We calculated the distance to the site's neighbours, change in volume per atom and substitution energy of 10 point defects in crystals that contain molybdenum with PBE, using GPAW, and collect the results here.

| crystal | crystal structure | defect | mean distance to neighbours (Å) | change in volume (%) | substitution energy (eV) |
|---|---|---|---|---|---|
| Li2MoSiTe6 | Cm | Se-doped, cell of 30 atoms | 2.55 | -1.1 | -0.647 |
| GaMo3 | Pm-3n | Li-doped, cell of 32 atoms | 2.75 | -0.4 | 1.742 |
| W3MoSi8 | Pmmm | Ni-doped, cell of 24 atoms | 2.60 | -0.2 | 1.352 |
| Al10WMo | P312 | Zn-doped, cell of 36 atoms | 2.79 | -0.1 | 0.418 |
| W3MoO12 | Amm2 | N-doped, cell of 32 atoms | 1.71 | 0.2 | 4.605 |
| MoGe2 | I4/mmm | Ti-doped, cell of 27 atoms | 2.75 | 0.6 | -0.497 |
| MoP2 | P6_3/mmc | Nb-doped, cell of 24 atoms | 2.47 | 0.6 | -0.208 |
| Cr2MoSi6 | C222 | Ta-doped, cell of 36 atoms | 2.60 | 0.9 | 0.406 |
| Mo | bcc | Hf-doped, cell of 32 atoms | 2.80 | 0.9 | -0.435 |
| MoSiGe | I4mm | Pb-doped, cell of 27 atoms | 2.79 | 2.8 | 2.436 |

The substitution energy spans from -0.647 eV for Se-doped Li2MoSiTe6 to 4.605 eV for N-doped W3MoO12. We see no clear trend linking the substitution energy to the change in volume per atom in this set.

The defect energies are for neutral defects, with atoms exchanged with the pure elements.